Calculated entropy at 298 K, shear modulus and c-axis thermal expansion coefficient at 300 K of crystals of space group P4/nmm

Values of entropy at 298 K, shear modulus and c-axis thermal expansion coefficient at 300 K were computed with PBEsol in VASP for 10 crystals of space group P4/nmm. They are listed below.

```
crystal  entropy at 298 K (J/(K·mol of atoms))  shear modulus (GPa)  c-axis thermal expansion coefficient at 300 K (×10⁻⁶/K)
HfSiO                                     23.3                118.5                                                      6.5
TaSiAs                                    26.3                110.7                                                      6.7
HfSnSe                                    38.6                 55.9                                                      7.1
ZrSiO                                     20.6                120.9                                                      7.2
HfGeS                                     29.6                 91.7                                                      7.2
Mg2Ge                                     33.4                 30.4                                                     13.3
NaLiS                                     26.0                 25.1                                                     17.4
KCdP                                      38.1                 19.6                                                     21.3
RbLiS                                     32.7                 16.8                                                     25.3
KZnSb                                     43.5                 13.6                                                     30.3
```

The highest shear modulus in the table is that of ZrSiO, 120.9 GPa, and the lowest is that of KZnSb, 13.6 GPa. A higher shear modulus usually goes together with a smaller c-axis thermal expansion coefficient at 300 K in this table. ZrSiO has a higher shear modulus than TaSiAs (120.9 GPa against 110.7 GPa), but its c-axis thermal expansion coefficient at 300 K is larger (7.2 ×10⁻⁶/K against 6.7 ×10⁻⁶/K).